The table gives outward shift of the neighbours and maximum gap near the Fermi level for 10 point defects in crystals that contain lithium, calculated with r2SCAN in the unnamed code.

| crystal | crystal structure | defect | mean outward shift of neighbours (Å) | max. gap near the Fermi level (eV) |
|---|---|---|---|---|
| LiTaO3 | R3c | Ta vacancy, cell of 39 atoms | 0.24 | 2.154 |
| Li3PS4 | I-42m | P-on-S antisite, cell of 32 atoms | 0.04 | 1.614 |
| LiNbO2 | P6_3/mmc | O vacancy, cell of 31 atoms | 0.04 | 1.266 |
| LiF | rock salt | Li vacancy, cell of 53 atoms | 0.09 | 10.214 |
| BaLiAgGeSe4 | I-4 | Se-on-Ge antisite, cell of 32 atoms | 0.17 | 1.221 |
| Li2SiO3 | Cmc2_1 | Li vacancy, cell of 47 atoms | 0.14 | 5.866 |
| Li2TaNbO6 | R3 | Nb vacancy, cell of 39 atoms | 0.25 | 1.868 |
| LiLa2FeO6 | R-3 | Fe vacancy, cell of 39 atoms | 0.03 | 0.675 |
| Li6PBrO5 | F-43m | O vacancy (6-fold site), cell of 51 atoms | 0.11 | 3.678 |
| LiBr | rock salt | Li vacancy, cell of 53 atoms | 0.07 | 5.881 |

No clear pattern links the outward shift of the neighbours to the maximum gap near the Fermi level among these crystals. The maximum gap near the Fermi level ranges from 0.675 eV for the Fe vacancy in LiLa2FeO6 to 10.214 eV for the Li vacancy in LiF.